### Density and volume per atom of crystals that contain germanium

We calculated the density and volume per atom of 14 crystals that contain germanium with PBE in SIESTA. The results are collected in the table below. The column with the mean atomic mass was not calculated. It is obtained from the formula of each crystal.

```
crystal	structure	mean atomic mass (u)	density (g/cm³)	volume per atom (Å³)
NiRuSiGe	P2_1/m	65.1	7.81	13.8
Mo2GeSn	P3m1	95.8	7.62	20.9
Co2Ag2SiGe3	Pm	72.4	7.64	15.7
Pd6GeBi	R-3m	115.0	11.40	16.8
Ge4Sn3Pb	Amm2	106.7	5.63	31.5
GeSn	Pmm2	95.7	5.18	30.7
Ti3VSi2Ge2	Pm	49.5	5.37	15.3
LaIr3SiGe	P-6m2	136.0	12.80	17.7
SiGe6O8	P6_3mc	39.5	3.87	16.9
Cs2GeI6	Fm-3m	122.2	4.81	42.2
Zr2SiGeO8	I-4	34.3	5.44	10.5
HfGeO4	Cmmm	52.5	7.62	11.5
ZrGe3O8	Cmmm	36.4	5.57	10.9
Si4Ge5C3	Cm	42.6	4.26	16.6
```

When the crystals are compared by volume per atom, those with a larger volume per atom mostly also have a higher mean atomic mass. Compare SiGe6O8 and NiRuSiGe. SiGe6O8 has the larger volume per atom, 16.9 Å³ against 13.8 Å³. Its mean atomic mass, however, is lower: 39.5 u against 65.1 u.

Likewise, Ge4Sn3Pb does not follow the tendency when set against LaIr3SiGe. With 31.5 Å³, Ge4Sn3Pb has the larger volume per atom, while LaIr3SiGe has 17.7 Å³. The mean atomic mass of Ge4Sn3Pb, however, is lower: 106.7 u, where LaIr3SiGe has 136.0 u. The 3 crystals that contain tin have a mean volume per atom of 27.7 Å³. The mean for the other crystals is 17.1 Å³. Of all crystals in the table, Cs2GeI6 has the largest volume per atom and Zr2SiGeO8 the smallest. Although Pd6GeBi and Si4Ge5C3 are almost equal in volume per atom (16.8 Å³, 16.6 Å³), they differ clearly in mean atomic mass (115.0 u, 42.6 u).

Compared with measurements, PBE usually overestimates volumes slightly and so underestimates densities slightly. Some of these crystals exist only on paper. Calculations like these do not show which of them can be made.